## Table of surface energy and mean nearest-neighbour distance for films with (001) faces

In this exercise we work with 11 films with (001) faces, whose surface energy and mean nearest-neighbour distance were computed at the PET-MAD-S 1.6+D3(BJ) level in UPET.

```json
[
  {"crystal": "Al4GeO8(001)", "crystal structure": "C2/m", "film": "7.6 Å", "surface energy (J/m²)": 1.8, "mean nearest-neighbour distance (Å)": 1.7770},
  {"crystal": "ZrHfO4(001)", "crystal structure": "P2_1", "film": "5.2 Å", "surface energy (J/m²)": 3.0, "mean nearest-neighbour distance (Å)": 1.9837},
  {"crystal": "Sr2TiO4(001)", "crystal structure": "I4/mmm", "film": "12.5 Å", "surface energy (J/m²)": 0.9, "mean nearest-neighbour distance (Å)": 2.1245},
  {"crystal": "ScN(001)", "crystal structure": "rock salt", "film": "6.8 Å", "surface energy (J/m²)": 1.8, "mean nearest-neighbour distance (Å)": 2.1974},
  {"crystal": "PdPtSe2S2(001)", "crystal structure": "P2_1/c", "film": "5.6 Å", "surface energy (J/m²)": 0.7, "mean nearest-neighbour distance (Å)": 2.2588},
  {"crystal": "NaF(001)", "crystal structure": "rock salt", "film": "11.6 Å", "surface energy (J/m²)": 0.5, "mean nearest-neighbour distance (Å)": 2.2801},
  {"crystal": "RuSi(001)", "crystal structure": "P2_13", "film": "4.7 Å", "surface energy (J/m²)": 2.6, "mean nearest-neighbour distance (Å)": 2.3995},
  {"crystal": "SrSi2(001)", "crystal structure": "P4_332", "film": "8.2 Å", "surface energy (J/m²)": 1.0, "mean nearest-neighbour distance (Å)": 2.6349},
  {"crystal": "CaS(001)", "crystal structure": "rock salt", "film": "5.6 Å", "surface energy (J/m²)": 0.7, "mean nearest-neighbour distance (Å)": 2.7913},
  {"crystal": "ThS2(001)", "crystal structure": "Pnma", "film": "4.3 Å", "surface energy (J/m²)": 0.5, "mean nearest-neighbour distance (Å)": 2.7955},
  {"crystal": "NaBr(001)", "crystal structure": "rock salt", "film": "8.9 Å", "surface energy (J/m²)": 0.3, "mean nearest-neighbour distance (Å)": 2.9189}
]
```

Surface energy and mean nearest-neighbour distance tend to move in opposite directions here, a higher surface energy mostly coming with a smaller mean nearest-neighbour distance. RuSi(001) runs against this trend. Its surface energy is higher than that of Sr2TiO4(001) (2.6 J/m² against 0.9 J/m²), yet its mean nearest-neighbour distance is larger (2.3995 Å against 2.1245 Å). The mean nearest-neighbour distance ranges from 1.7770 Å for Al4GeO8(001) up to 2.9189 Å for NaBr(001).